Calculated degree of spin polarisation near the Fermi level, density, mean nearest-neighbour distance and net spin moment per atom for crystals that contain iron

The table below covers 17 crystals that contain iron and gives the degree of spin polarisation near the Fermi level, density, mean nearest-neighbour distance and net spin moment per atom of each. LDA calculations in Quantum ESPRESSO 7.5 supply every value.

| crystal | structure | degree of spin polarisation (%) | density (g/cm³) | mean nearest-neighbour distance (Å) | net moment per atom (μB) |
|---|---|---|---|---|---|
| FeHO2 | Cmcm | 96.78 | 5.05 | 1.542 | 0.250 |
| VFe | CsCl type | 56.38 | 8.01 | 2.431 | 0.349 |
| Ba2TaFeO6 | P4/mmm | 42.37 | 7.94 | 2.118 | 0.365 |
| FeB | Pnma | 78.74 | 7.36 | 1.939 | 0.530 |
| Sr2FeCoO6 | Fm-3m | 60.97 | 6.18 | 2.016 | 0.537 |
| FeGe | P6/mmm | 63.89 | 7.99 | 2.411 | 0.570 |
| Ba2FeCoO6 | Fm-3m | 57.52 | 7.07 | 2.073 | 0.603 |
| CaFeO3 | cubic perovskite | 34.51 | 4.83 | 1.987 | 0.617 |
| FeSn | P6/mmm | 46.30 | 8.82 | 2.586 | 0.701 |
| FeCoB | Ima2 | 29.33 | 8.39 | 2.084 | 0.901 |
| Ga2Fe4Co | R-3m | 18.78 | 9.17 | 2.377 | 1.094 |
| FeNi3 | Cu3Au type | 58.92 | 9.40 | 2.438 | 1.158 |
| Fe2NiPdPt2 | Cm | 48.21 | 14.45 | 2.585 | 1.230 |
| FeNi | P4/mmm | 17.42 | 9.18 | 2.433 | 1.527 |
| FePd | P4/mmm | 56.46 | 10.55 | 2.616 | 1.591 |
| Fe3CoNiPd | Amm2 | 27.52 | 9.69 | 2.450 | 1.675 |
| Fe4CoNiPt2 | R3m | 67.25 | 12.68 | 2.373 | 1.773 |

The mean nearest-neighbour distance ranges from 1.542 Å for FeHO2 to 2.616 Å for FePd. In most cases, a crystal whose density is higher also has a larger mean nearest-neighbour distance. Fe4CoNiPt2 breaks the pattern relative to FeSn. Its density is higher (12.68 g/cm³ against 8.82 g/cm³), while its mean nearest-neighbour distance is smaller (2.373 Å against 2.586 Å).